The table gives maximum gap near the Fermi level and maximum atomic spin moment of 10 point defects in crystals that contain oxygen. These are calculated values, obtained with revPBE in Quantum ESPRESSO 7.5. The input structures had already been relaxed using PBEsol.

```
crystal    crystal structure                                          defect  max. gap near the Fermi level (eV)  max. spin moment of an atom (μB)
KClO3                    R3m                      Ba-doped, cell of 35 atoms                                 4.6                              0.05
MnCr2O4               I4_1md                       S-doped, cell of 28 atoms                                 1.0                              3.77
TiSiO4                 F-43m                      Bi-doped, cell of 24 atoms                                 2.8                              0.19
Al2O3                   R-3c                       P-doped, cell of 40 atoms                                 2.8                              0.30
LaCrO3                  R-3c                      Ga-doped, cell of 40 atoms                                 1.5                              2.22
LuNbSi2O8              I-4m2                       B-doped, cell of 36 atoms                                 2.6                              0.14
AlInO3                   R32                    In vacancy, cell of 39 atoms                                 2.5                              0.39
SiGeO4                  Cmmm  12.5% N, −1% biaxial strain in the (001) plane                                 2.0                              0.56
YNbO4                   P2/c                H interstitial, cell of 25 atoms                                 3.3                              0.25
ZrO2                P4_2/nmc                    Zr vacancy, cell of 23 atoms                                 3.3                              0.64
```

Ba-doped KClO3 has the largest maximum gap near the Fermi level in the table, at 4.6 eV. S-doped MnCr2O4 has the smallest, at 1.0 eV. In most cases, a larger maximum gap near the Fermi level goes with a smaller maximum atomic spin moment. An exception: the Zr vacancy in ZrO2 has a larger maximum gap near the Fermi level than B-doped LuNbSi2O8 (3.3 eV, 2.6 eV), but a larger maximum atomic spin moment (0.64 μB, 0.14 μB).